## Calculated bulk modulus and volume per atom for crystals that contain ruthenium

The numbers below are calculated, not measured. They give bulk modulus and volume per atom for 9 crystals that contain ruthenium, from SevenNet-l3i5 runs in SevenNet. The mean atomic mass is not a result of the runs. It comes from the formula.

\begin{tabular}{lrrrr}
\hline
crystal & structure & mean atomic mass (u) & bulk modulus (GPa) & volume per atom (Å³) \\
\hline
Ir2RuWO8 & Pmmm & 66 & 236.49 & 11.28 \\
Co7Ru & Amm2 & 64 & 136.58 & 11.40 \\
CoNiPtRu & Pmmm & 103 & 214.19 & 12.79 \\
TiCo3Ru3Mo & Pm & 78 & 240.42 & 13.02 \\
CoRu2Sn & Heusler & 95 & 221.22 & 14.66 \\
RuRe5 & P-62m & 172 & 361.63 & 14.92 \\
TiNb3Ru4 & Cmmm & 91 & 241.32 & 15.70 \\
Ru4GeSn3 & R3 & 104 & 128.90 & 17.15 \\
MnRu5Sn6 & C2/m & 106 & 124.63 & 19.77 \\
\hline
\end{tabular}

Volume per atom and bulk modulus don't seem related here. Neither one tells you much about the other. Group the crystals by whether they contain tin. The 3 that do have a mean bulk modulus of 158.25 GPa. The others come to 238.44 GPa. Compare CoRu2Sn and RuRe5. Their volumes per atom are close, 14.66 Å³ and 14.92 Å³. Their bulk moduli, 221.22 GPa and 361.63 GPa, are clearly apart. RuRe5 has the highest bulk modulus, at 361.63 GPa. MnRu5Sn6 has the lowest, at 124.63 GPa.